### Mean nearest-neighbour distance and lattice parameter c of crystals of space group Cmcm that contain rhenium from calculation

For 10 crystals of space group Cmcm that contain rhenium, the table reports mean nearest-neighbour distance and lattice parameter c. All entries come from PBEsol calculations run in VASP.

| crystal | mean nearest-neighbour distance (Å) | c (Å) |
|---|---|---|
| Y3ReO8 | 2.028 | 6.20 |
| Y3ReB7 | 2.074 | 9.30 |
| Re3C | 2.149 | 7.57 |
| ScRe2SiC | 2.167 | 7.15 |
| YRe2SiC | 2.196 | 7.23 |
| YRe2GeC | 2.208 | 7.39 |
| LaRe2SiC | 2.232 | 7.32 |
| YRe2SiB | 2.259 | 7.36 |
| AlRe3 | 2.609 | 7.53 |
| GaRe3 | 2.615 | 7.40 |

Here, mean nearest-neighbour distance and lattice parameter c show no consistent connection.